### Calculation record: volume per atom, minimum direct gap and effective hole mass of crystals that contain tantalum

The table lists the calculated volume per atom, minimum direct gap and effective hole mass of 11 crystals that contain tantalum. All values were obtained with r2SCAN+rVV10 in VASP.

```
crystal                volume per atom (Å³)  minimum direct gap (eV)  hole mass (mₑ)
TaBiC2 (P6_3mc)                       19.19                     1.63            0.47
ScTaSn2O6 (Pmm2)                      13.62                     2.39            0.49
TaGaC2 (P6_3mc)                       13.27                     1.49            0.69
TaFeSb (half-Heusler)                 17.17                     1.73            0.91
TaTl3O4 (I-43m)                       19.69                     3.11            1.44
NaLiTa2O6 (Amm2)                      12.25                     3.38            1.61
K2TaNbO6 (C2)                         15.60                     4.29            1.69
TaAgO3 (R-3c)                         12.04                     2.29            1.79
Ta2O5 (Cmmm)                          13.80                     3.28            2.09
Ta2O5 (Cm)                            12.73                     3.65            2.23
Na2TaNbO6 (C2)                        13.21                     4.40            2.54
```

In the table, the effective hole mass of Na2TaNbO6 (2.54 mₑ) is the largest, and that of TaBiC2 (0.47 mₑ) the smallest. Across the table, the effective hole mass mostly increases with the minimum direct gap. The tendency does not hold for ScTaSn2O6 compared with TaFeSb. Although the minimum direct gap of ScTaSn2O6 is larger, at 2.39 eV against 1.73 eV, its effective hole mass of 0.49 mₑ is smaller than the 0.91 mₑ of TaFeSb. The comparison of TaTl3O4 with TaAgO3 gives a further exception. Although the minimum direct gap of TaTl3O4 is larger (3.11 eV against 2.29 eV), its effective hole mass is smaller than that of TaAgO3 (1.44 mₑ against 1.79 mₑ).